Computed values of Fermi velocity and minimum optical phonon frequency for crystals of space group Cmmm

Listed below are the calculated Fermi velocity and minimum optical phonon frequency of 14 crystals of space group Cmmm. All values come from PBEsol calculations carried out in VASP 6.6.1.

| crystal | mean Fermi velocity (×10⁵ m/s) | min. optical phonon at Γ (cm⁻¹) |
|---|---|---|
| NbMn | 3.85 | 192.7 |
| ZrTi2N | 3.61 | 177.0 |
| NbW | 7.72 | 168.5 |
| TiTaAl2 | 4.40 | 125.6 |
| VMo3 | 6.08 | 120.5 |
| NbMo3 | 7.16 | 108.9 |
| TiAl2W | 4.20 | 104.4 |
| Nb2WMo | 6.96 | 94.2 |
| Cu3Rh | 3.87 | 88.3 |
| TiVSi2 | 3.28 | 83.8 |
| TiCo2Mo | 3.37 | 76.6 |
| Co2WMo | 4.81 | 69.3 |
| TaCo2Mo | 3.95 | 65.1 |
| Al3In | 11.45 | 40.5 |

The minimum optical phonon frequency and the Fermi velocity show no clear relation in this table. Averaged over the 5 crystals that contain titanium, the Fermi velocity is 3.77 ×10⁵ m/s. For the remaining crystals the mean is 6.21 ×10⁵ m/s.